### Table of bulk modulus, elastic constant C11, transverse speed of sound and elastic constant C33 for crystals of space group P3m1

The bulk modulus, elastic constant C11, transverse speed of sound and elastic constant C33 of 12 crystals of space group P3m1 were calculated with rigid-ion Morse. The program was LAMMPS 22 Jul 2025. The results are in the table.

| crystal | bulk modulus (GPa) | C11 (GPa) | transverse speed of sound (km/s) | C33 (GPa) |
|---|---|---|---|---|
| MnZnO2 | 113 | 156 | 2.3 | 129.3 |
| MnZn5O6 | 137 | 192 | 2.5 | 161.8 |
| ZnCoO2 | 133 | 191 | 2.6 | 154.2 |
| Zn4SiGeO8 | 115 | 140 | 2.6 | 339.0 |
| MgZn5O6 | 145 | 205 | 2.7 | 168.0 |
| MgZn2O3 | 141 | 210 | 2.7 | 227.4 |
| MgCoO2 | 117 | 171 | 2.8 | 124.2 |
| Mg4Zn3NiO8 | 133 | 190 | 2.8 | 141.5 |
| MgZnO2 | 134 | 191 | 2.8 | 147.1 |
| Mg3ZnO4 | 128 | 177 | 3.1 | 182.7 |
| Mg4TiSiO8 | 105 | 135 | 3.6 | 296.6 |
| Mg4SiGeO8 | 110 | 146 | 3.8 | 311.9 |

As a rule, the elastic constant C11 is higher in the crystals whose bulk modulus is higher. The rule is not strict. Not every pair follows the trend. Take Zn4SiGeO8 and MnZnO2, with a bulk modulus of 115 GPa and 113 GPa. The elastic constant C11 values are 140 GPa and 156 GPa. So the elastic constant C11 of Zn4SiGeO8 is lower, against the trend. The bulk modulus ranges from 105 GPa for Mg4TiSiO8 to 145 GPa for MgZn5O6. The mean bulk modulus is 110 GPa for the 3 crystals that contain silicon. For the others it is 131 GPa.